Volume per atom, formation energy and maximum atomic spin moment in crystals of four elements, calculated values

This table covers 17 crystals of four elements. It shows the volume per atom, formation energy and maximum atomic spin moment of each. The values were computed with PBE+U, using VASP.

\begin{tabular}{lrrr}
\hline
crystal & volume per atom (Å³) & formation energy (eV/atom) & max. spin moment of an atom (μB) \\
\hline
YMn3Cr4O12 (Im-3) & 10.5 & -2.43 & 3.98 \\
MnCr2Cu3O6 (C2/m) & 11.7 & -1.68 & 4.07 \\
Ba3CaMn4O12 (R32) & 12.3 & -2.39 & 3.48 \\
CaNb2Ni2O7 (I4/mmm) & 12.6 & -2.33 & 1.01 \\
Sr3Cr2MoO9 (P6\_3/mmc) & 12.7 & -2.73 & 2.83 \\
Sr2Zn5Fe2F18 (P-1) & 13.3 & -2.94 & 3.78 \\
Sr3CrGaO6 (R-3c) & 13.6 & -2.78 & 2.90 \\
Sr5V2Cr3O14 (P1) & 13.8 & -2.82 & 2.86 \\
BaNb2Mn2O9 (Cmc2\_1) & 13.8 & -2.66 & 3.97 \\
Ba2Zn2NiF10 (C2/m) & 14.2 & -3.20 & 1.83 \\
Ba3CrCoO6 (R-3c) & 14.7 & -2.49 & 2.95 \\
BaLaCoO4 (Aea2) & 14.7 & -2.73 & 2.90 \\
Eu3Ga6Co7Ni2 (Amm2) & 15.8 & -0.22 & 6.72 \\
RbMnBO3 (P2\_13) & 15.8 & -2.42 & 4.62 \\
GdFe6Ag2Sn4 (P6/mmm) & 17.1 & 0.00 & 7.04 \\
InTlFeO3 (Pnma) & 17.7 & -1.36 & 4.24 \\
Gd6Al8Ga8Pd7 (Fm-3m) & 18.5 & -0.68 & 7.01 \\
\hline
\end{tabular}

The formation energy ranges from -3.20 eV/atom to 0.00 eV/atom. The low end is Ba2Zn2NiF10. The high end is GdFe6Ag2Sn4. The formation energy mostly grows with the maximum atomic spin moment. A few crystals may break this pattern.

An exception: Sr2Zn5Fe2F18 has a maximum atomic spin moment of 3.78 μB, above the 1.01 μB of CaNb2Ni2O7. Its formation energy, -2.94 eV/atom, is lower than the -2.33 eV/atom of CaNb2Ni2O7. Among the crystals here, 3 contain gallium. For these, the formation energy averages -1.23 eV/atom. For all others it averages -2.30 eV/atom.